For 13 point defects in crystals that contain niobium, the maximum shift of a host atom and outward shift of the neighbours given below were calculated with PBEsol in GPAW.

```
crystal	crystal structure	defect	max. shift of a host atom (Å)	mean outward shift of neighbours (Å)
TaNb3P4	Cm	Ta-on-Nb antisite (site 2 of 3), cell of 24 atoms	0.00	0.00
Nb6InSn	Pm-3	Sn-on-In antisite, cell of 32 atoms	0.01	-0.01
Nb3Ge	Pm-3n	Nb-on-Ge antisite, cell of 32 atoms	0.03	0.03
NbAl3	I4/mmm	Nb-on-Al antisite (site 2 of 2), cell of 36 atoms	0.04	0.00
Hf5NbC6	P-3m1	Hf vacancy (site 3 of 3), cell of 47 atoms	0.07	0.06
NbCr2	cubic Laves	Cr vacancy, cell of 23 atoms	0.08	-0.08
NbSiP	P4/nmm	P vacancy, cell of 23 atoms	0.10	0.01
TaNbCu6Te8	P-42m	Ta-on-Cu antisite (site 2 of 3), cell of 32 atoms	0.10	0.10
Nb6BiSb	Pm-3	Bi-on-Nb antisite, cell of 32 atoms	0.14	0.07
Ti3NbSi4	Pmmm	Si-on-Ti antisite (site 2 of 3), cell of 32 atoms	0.16	0.00
NbInSi2O8	I-4m2	Nb-on-Si antisite (site 1 of 2), cell of 36 atoms	0.17	0.15
ScNbSi2Te8	Cm	Si vacancy (next to 1 Sc and 3 Te), cell of 35 atoms	0.21	-0.01
Nb3Ga2	P4/mbm	Nb vacancy (6-fold site), cell of 29 atoms	0.33	-0.20
```

Ranked by maximum shift of a host atom, the crystals show no orderly sequence in outward shift of the neighbours.